For this table we took 8 crystals of four elements and ran HSEsol calculations in VASP to get their minimum direct gaps. The geometries came from an earlier relaxation with r2SCAN+D3(BJ). The mean atomic mass in the table was not a calculated result. It followed directly from the formula.

```
crystal,minimum direct gap (eV),mean atomic mass (u)
Mg2CdSn5O8 (Pm),1.65,55.16
ZnCdSnO3 (P4mm),1.43,57.42
Hf2TiSe3S3 (Cm),1.01,81.99
Sc5SbTe7Se2 (P3m1),0.60,93.18
SbAs5Te7Se2 (P3m1),0.23,103.17
W3MoTe2Se6 (Pmm2),1.21,114.71
BiSbTe2Se (P2_1/m),0.45,132.98
Bi5SbTe7Se2 (P3m1),0.33,147.85
```

When we lined up mean atomic mass against minimum direct gap, the crystals with a higher mean atomic mass mostly had a smaller minimum direct gap, though not in every case. One exception was W3MoTe2Se6 against Sc5SbTe7Se2. W3MoTe2Se6 had the higher mean atomic mass (114.71 u against 93.18 u), yet its minimum direct gap was larger, 1.21 eV against 0.60 eV. We grouped together the 4 crystals that contain antimony. Their minimum direct gap averaged 0.40 eV, while the other crystals averaged 1.32 eV.